Below are minimum direct gap, volume per atom and density of 8 crystals that contain germanium. All values were calculated with PW91 in SIESTA.

| crystal | minimum direct gap (eV) | volume per atom (Å³) | density (g/cm³) |
|---|---|---|---|
| Sr4GeTe4Se (R3m) | 1.1 | 34.413 | 4.886 |
| SiGe (wurtzite) | 0.4 | 22.325 | 3.746 |
| Si9Ge (I-4m2) | 0.6 | 21.043 | 2.568 |
| SiGeO4 (P-6m2) | 3.5 | 19.668 | 2.318 |
| GeO2 (P6_222) | 2.6 | 16.905 | 3.426 |
| WGeO5 (I4mm) | 1.8 | 16.762 | 4.762 |
| Si2GeO6 (C222) | 4.2 | 14.902 | 2.783 |
| GeC2O6 (C222) | 3.6 | 10.811 | 3.288 |

On the whole, minimum direct gap runs against volume per atom: the larger the volume per atom, the smaller the minimum direct gap, with exceptions. SiGeO4 and WGeO5 go against this: SiGeO4 has the larger volume per atom (19.668 Å³ against 16.762 Å³) but the larger minimum direct gap (3.5 eV against 1.8 eV).

The 5 crystals that contain oxygen have a mean minimum direct gap of 3.1 eV, the rest 0.7 eV. Minimum direct gap spans from 0.4 eV for SiGe to 4.2 eV for Si2GeO6. With PW91, volumes usually come out slightly above measured values and densities slightly below.